## Crystals of space group I4/mmm that contain silicon: c-axis product of resistivity and mean free path, c-axis Drude plasma energy and formation energy

We calculated the c-axis product of resistivity and mean free path, c-axis Drude plasma energy and formation energy of 9 crystals of space group I4/mmm that contain silicon with PBE, using VASP 6.6.1. The results are summarized in the table.

```
crystal   c-axis product of resistivity and mean free path (×10⁻¹⁶ Ω m²)  c-axis Drude plasma energy (eV)  formation energy (eV/atom)
MoSi2                                                              45.76                            2.623                       -0.49
LaCu2Si2                                                           14.33                            4.848                       -0.59
LaFe2Si2                                                            9.12                            4.453                       -0.62
LaAu2Si2                                                           15.43                            4.883                       -0.67
Pt2Si                                                               6.55                            8.883                       -0.72
LaCo2Si2                                                            9.14                            5.003                       -0.73
HfCo2Si2                                                            8.28                            5.564                       -0.76
HfNi2Si2                                                            7.37                            6.423                       -0.76
CaPd2Si2                                                           11.74                            5.385                       -0.79
```

As a rule, the formation energy is lower where the c-axis Drude plasma energy is higher, though the trend is not strict. Compare Pt2Si with CaPd2Si2: the c-axis Drude plasma energy is 8.883 eV for Pt2Si and 5.385 eV for CaPd2Si2, so Pt2Si has the higher c-axis Drude plasma energy. Its formation energy, however, is higher, -0.72 eV/atom against -0.79 eV/atom. Of all entries, CaPd2Si2 shows the lowest formation energy, -0.79 eV/atom, while MoSi2 shows the highest, -0.49 eV/atom.